Crystals of space group P3m1 that contain nitrogen: calculated minimum direct gaps

For 20 crystals of space group P3m1 that contain nitrogen, we calculated the minimum direct gaps using r2SCAN as implemented in VASP, and the results are collected here. The crystal structures were relaxed beforehand with PBE. The mean atomic mass is not a calculated result but follows directly from the formula.

| crystal | mean atomic mass (u) | minimum direct gap (eV) |
|---|---|---|
| AlIn5N6 | 57.09 | 0.304 |
| Zn2BrN | 56.17 | 0.433 |
| AlGaIn2N4 | 47.80 | 0.740 |
| Al2Ga3In3N8 | 44.98 | 0.774 |
| YScGaN3 | 40.93 | 2.261 |
| Sc3AlIn2N6 | 39.63 | 1.885 |
| GaInBN3 | 39.56 | 1.041 |
| YAl2InN4 | 39.21 | 1.820 |
| ScGa2N3 | 37.74 | 2.377 |
| Ga3AlN4 | 36.52 | 2.574 |
| Y2Al3BN6 | 29.47 | 2.015 |
| YAlBN3 | 28.12 | 2.110 |
| AlInB2N4 | 27.43 | 0.927 |
| Al3Ga2BN6 | 26.27 | 3.252 |
| YAl4BN6 | 24.31 | 3.097 |
| ScAl3N4 | 22.74 | 3.413 |
| Sc2Al3BN6 | 22.14 | 2.610 |
| MgSiN2 | 20.10 | 1.935 |
| Al3BN4 | 18.47 | 4.689 |
| B2PN | 16.65 | 1.080 |

Among these crystals, Al3BN4 has the largest minimum direct gap (4.689 eV) and AlIn5N6 the smallest (0.304 eV). Crystals with a larger minimum direct gap tend to have a lower mean atomic mass.

YScGaN3 and AlInB2N4 go against this trend: YScGaN3 has the larger minimum direct gap of the two (2.261 eV against 0.927 eV), yet its mean atomic mass is higher (40.93 u against 27.43 u). The mean minimum direct gap comes to 1.070 eV across the 7 crystals that contain indium, and to 2.450 eV across the others.